We run PBE calculations in VASP on 10 crystals of space group P4/mmm and collect their maximum atomic spin moment, density and volume per atom in the table below. One column is not a calculated result: the mean atomic mass, which we read off the formula.

| crystal | mean atomic mass (u) | max. spin moment of an atom (μB) | density (g/cm³) | volume per atom (Å³) |
|---|---|---|---|---|
| BaFeCO2 | 47.4 | 2.26 | 6.0 | 13.1 |
| BaCoCO2 | 48.1 | 0.89 | 6.1 | 13.0 |
| GaFeNi2N | 51.4 | 2.00 | 7.8 | 10.9 |
| Ba2VMoO6 | 51.8 | 1.02 | 6.6 | 12.9 |
| RbLaRu2O6 | 52.3 | 0.29 | 6.9 | 12.6 |
| Fe6CoNi | 56.6 | 2.65 | 8.1 | 11.6 |
| Nb2FeRu | 85.7 | 1.67 | 9.3 | 15.3 |
| FeAuPd6 | 111.4 | 3.29 | 12.1 | 15.3 |
| FeCuPt2 | 127.4 | 3.20 | 15.1 | 14.0 |
| NdSn2Pb | 147.2 | 3.15 | 8.7 | 28.1 |

Of all these crystals, BaFeCO2 shows the lowest density at 6.0 g/cm³, while FeCuPt2 reaches 15.1 g/cm³, the highest density here. When the density goes up, the mean atomic mass mostly goes up with it. FeAuPd6 breaks this: its density is 12.1 g/cm³ against 8.7 g/cm³ for NdSn2Pb, so it has the higher density, yet its mean atomic mass of 111.4 u is lower than the 147.2 u of NdSn2Pb. NdSn2Pb loses on density to FeAuPd6 despite its heavier atoms, because they are spread out more (28.1 Å³ per atom against 15.3 Å³). Density is mean atomic mass divided by volume per atom, and here the volume wins.